## Computed volume per atom, Debye temperature and Poisson's ratio of crystals of space group Pm

This table covers 13 crystals of space group Pm. Its columns show the volume per atom, Debye temperature and Poisson's ratio. Each value is the result of a calculation with MACE-MPA-0, done in MACE 0.3.16.

| crystal | volume per atom (Å³) | elastic Debye temperature (K) | Poisson's ratio |
|---|---|---|---|
| Sb3As5Te6 | 28.777 | 178.6 | 0.292 |
| Si4Ge3Sn2Pb2C5 | 17.734 | 280.1 | 0.338 |
| ZrHfTiVO8 | 19.203 | 288.4 | 0.401 |
| CoPd2PtGe4 | 15.664 | 297.6 | 0.335 |
| Ga2B2SbAsN2 | 14.280 | 354.9 | 0.306 |
| Ni3PdSiGe3 | 13.982 | 363.9 | 0.319 |
| Hf2NbNiSi4 | 15.440 | 381.3 | 0.319 |
| Nb7NiSi8 | 14.970 | 412.2 | 0.347 |
| MnCo4W3P4 | 11.757 | 448.7 | 0.284 |
| IrRu2MoO8 | 11.293 | 460.8 | 0.356 |
| CoNi5Pd2Si8 | 12.681 | 468.7 | 0.310 |
| Zr4CoNi3Si4 | 15.058 | 479.9 | 0.275 |
| YAl3O6 | 11.326 | 544.5 | 0.307 |

As a rule, the volume per atom goes down as the Debye temperature goes up. It is a tendency, not a law. Not every crystal fits. Zr4CoNi3Si4 has a higher Debye temperature than Ni3PdSiGe3, 479.9 K against 363.9 K. Yet its volume per atom is larger, 15.058 Å³ against 13.982 Å³.